## Point defects in crystals that contain selenium compared by maximum gap near the Fermi level and change in volume per atom

This table gives calculated values of the maximum gap near the Fermi level and change in volume per atom for 13 point defects in crystals that contain selenium, obtained with HSE06 in the unnamed code.

```json
[
  {"crystal": "BaSc2Se4O12", "crystal structure": "P-1", "defect": "Ga-doped, cell of 38 atoms", "max. gap near the Fermi level (eV)": 4.55, "change in volume (%)": 1.16},
  {"crystal": "MgSe", "crystal structure": "wurtzite", "defect": "Ca-doped, cell of 36 atoms", "max. gap near the Fermi level (eV)": 3.60, "change in volume (%)": 1.68},
  {"crystal": "Mg2ZnSe2S", "crystal structure": "Cmc2_1", "defect": "Cd-doped, cell of 48 atoms", "max. gap near the Fermi level (eV)": 3.44, "change in volume (%)": 0.98},
  {"crystal": "GeSe2", "crystal structure": "I-42d", "defect": "Si-doped, cell of 48 atoms", "max. gap near the Fermi level (eV)": 2.66, "change in volume (%)": -0.43},
  {"crystal": "ZnSe", "crystal structure": "zinc blende", "defect": "Hg-doped, cell of 54 atoms", "max. gap near the Fermi level (eV)": 2.25, "change in volume (%)": 0.92},
  {"crystal": "Ga2TeSe2", "crystal structure": "I4_1md", "defect": "Zn-doped, cell of 40 atoms", "max. gap near the Fermi level (eV)": 2.18, "change in volume (%)": 0.58},
  {"crystal": "BeSe", "crystal structure": "zinc blende", "defect": "Bi-doped, cell of 54 atoms", "max. gap near the Fermi level (eV)": 1.81, "change in volume (%)": 3.70},
  {"crystal": "CdCuAgSiSe4", "crystal structure": "I-4", "defect": "Zn-doped, cell of 32 atoms", "max. gap near the Fermi level (eV)": 1.40, "change in volume (%)": -1.30},
  {"crystal": "Mg2CdSe3", "crystal structure": "Cc", "defect": "5.56% As", "max. gap near the Fermi level (eV)": 1.16, "change in volume (%)": 0.35},
  {"crystal": "Bi2SeO2", "crystal structure": "I4/mmm", "defect": "7.69% Te", "max. gap near the Fermi level (eV)": 1.04, "change in volume (%)": 0.77},
  {"crystal": "Cd3Hg2SeS4", "crystal structure": "I-4m2", "defect": "Zn-doped, cell of 30 atoms", "max. gap near the Fermi level (eV)": 1.03, "change in volume (%)": -1.62},
  {"crystal": "Cu3PSe4", "crystal structure": "Pmn2_1", "defect": "8.33% Hg", "max. gap near the Fermi level (eV)": 0.86, "change in volume (%)": 2.76},
  {"crystal": "CuAgHgSiSe4", "crystal structure": "I-4", "defect": "Bi-doped, cell of 32 atoms", "max. gap near the Fermi level (eV)": 0.42, "change in volume (%)": 1.96}
]
```

Of the crystals listed, Ga-doped BaSc2Se4O12 has the largest maximum gap near the Fermi level, 4.55 eV, and Bi-doped CuAgHgSiSe4 has the smallest, 0.42 eV. The table shows no clear relation between change in volume per atom and maximum gap near the Fermi level. Among the 3 crystals that contain copper, the maximum gap near the Fermi level averages 0.89 eV, and among the others it averages 2.37 eV.